Calculations with LDA in CP2K supplied the electron affinity and band gap of the 11 films with (110) faces shown in the table. The geometries used here come from an earlier relaxation with r2SCAN.

```
crystal        crystal structure             film  electron affinity (eV)  band gap (eV)
Cs3AlF6(110)               Fm-3m            6.5 Å                    1.57            4.7
Cs2SiF6(110)               Fm-3m            9.4 Å                    1.64            6.4
Na3BrCl2(110)             I4/mmm            8.6 Å                    2.30            4.5
SiGe(110)                   Imm2  3.4 Å, H-capped                    2.93            1.8
ZrO2(110)               I4_1/amd            5.7 Å                    3.25            3.8
AlN(110)             zinc blende            4.6 Å                    3.68            1.6
AlCuS2(110)                I-42d            7.4 Å                    3.79            1.8
ZnS(110)             zinc blende            9.5 Å                    3.81            2.2
LaVO4(110)              I4_1/amd            5.3 Å                    4.13            3.2
MgSnAs2(110)               I-42d            8.6 Å                    4.41            0.9
InAgSe2(110)               I-42d            6.4 Å                    4.50            1.3
```

The electron affinity is largest for InAgSe2(110), with 4.50 eV, and smallest for Cs3AlF6(110), with 1.57 eV. On the whole, the band gap falls as the electron affinity rises, though the trend admits exceptions. LaVO4(110) has a larger electron affinity than AlN(110) (4.13 eV against 3.68 eV), yet its band gap is larger, at 3.2 eV against 1.6 eV.